The table holds calculated effective electron mass, band gap and effective hole mass for 13 crystals of space group R3m. The method was PBE, and the program was CP2K. The structures used here come from an earlier relaxation with LDA.

| crystal | electron mass (mₑ) | band gap (eV) | hole mass (mₑ) |
|---|---|---|---|
| Cs2In2Br3F3 | 0.60 | 2.39 | 1.3 |
| Hf2AgIrSn2 | 0.43 | 0.79 | 0.4 |
| ScZnAlO4 | 0.43 | 3.42 | 1.7 |
| Y3GaInN5 | 0.43 | 1.26 | 0.7 |
| Si4SnC5 | 0.39 | 1.19 | 0.6 |
| YSc2In2N5 | 0.36 | 0.70 | 0.4 |
| HfSi4GeN8 | 0.34 | 1.58 | 0.7 |
| Al5SbAs3P | 0.33 | 0.40 | 0.3 |
| Al2AsP | 0.32 | 1.31 | 0.3 |
| MgZn4S5 | 0.19 | 2.36 | 0.4 |
| MgZn3CdS5 | 0.18 | 1.82 | 0.5 |
| Al2Ga2In3P7 | 0.13 | 1.06 | 0.2 |
| Zn3Cd2Se2S3 | 0.13 | 1.22 | 0.3 |

The effective hole mass ranges from 0.2 mₑ for Al2Ga2In3P7 to 1.7 mₑ for ScZnAlO4. The effective hole mass and the effective electron mass mostly rise together. A crystal with a larger effective hole mass usually has a larger effective electron mass.

Not every pair follows the trend. Take HfSi4GeN8 and Hf2AgIrSn2, with an effective hole mass of 0.7 mₑ and 0.4 mₑ. The effective electron mass values are 0.34 mₑ and 0.43 mₑ. So the effective electron mass of HfSi4GeN8 is smaller, against the trend. 3 crystals in the table contain phosphorus. Their mean effective hole mass is 0.3 mₑ. The other crystals have a mean effective hole mass of 0.7 mₑ. With PBE, calculated band gaps usually come out smaller than measured ones. Whether all of these crystals can be made is not shown by calculations of this kind. Some exist only on paper.